The table contains 8 point defects in crystals that contain chlorine. For each crystal it shows the change in volume per atom and maximum gap near the Fermi level, calculated with r2SCAN in VASP 6.6.1.

| crystal | crystal structure | defect | change in volume (%) | max. gap near the Fermi level (eV) |
|---|---|---|---|---|
| Cs2SnCl6 | Fm-3m | 12.5% Ba | −3.0 | 2.9 |
| Rb2ZnNiCl6 | P-3m1 | Ba-doped, cell of 30 atoms | −2.0 | 2.2 |
| LiNbCl6 | R-3 | Ta-doped, cell of 32 atoms | 0.1 | 2.4 |
| LaBr2Cl | Pm | 25% Ca | 0.5 | 3.6 |
| Cd2AgCCl | P4mm | Hg-doped, cell of 30 atoms | 1.1 | 1.0 |
| LaTeCl | P4/nmm | 12.5% Ba | 1.8 | 1.2 |
| SrCl2 | fluorite | Ba-doped, cell of 24 atoms | 1.9 | 5.9 |
| Cs3Sb2Cl9 | P321 | Te-doped, cell of 28 atoms | 2.7 | 1.8 |

Among these crystals, the maximum gap near the Fermi level ranges from 1.0 eV for Hg-doped Cd2AgCCl to 5.9 eV for Ba-doped SrCl2. Knowing the change in volume per atom of a crystal in this table does not tell us much about its maximum gap near the Fermi level.